# Results for crystals of space group P6/mmm that contain copper: density and lattice parameter a

This table holds calculated values of density and lattice parameter a for 10 crystals of space group P6/mmm that contain copper. The calculations used r2SCAN and were run in VASP.

\begin{tabular}{lrr}
\hline
crystal & density (g/cm³) & a (Å) \\
\hline
CaZn3Cu2 & 6.21 & 5.250 \\
SrCu5 & 7.12 & 5.244 \\
YCu5 & 7.71 & 5.009 \\
Cu3W4 & 15.78 & 4.782 \\
NaCu2 & 5.56 & 4.493 \\
ThCu2 & 10.35 & 4.366 \\
InCu2 & 9.00 & 4.293 \\
ThCu2H2 & 9.76 & 4.237 \\
MgCu2 & 5.93 & 4.189 \\
LiCu2 & 6.01 & 4.185 \\
\hline
\end{tabular}

Knowing the density of a crystal here says little about its lattice parameter a. No crystal in the table exceeds the lattice parameter a of CaZn3Cu2, and none falls below that of LiCu2.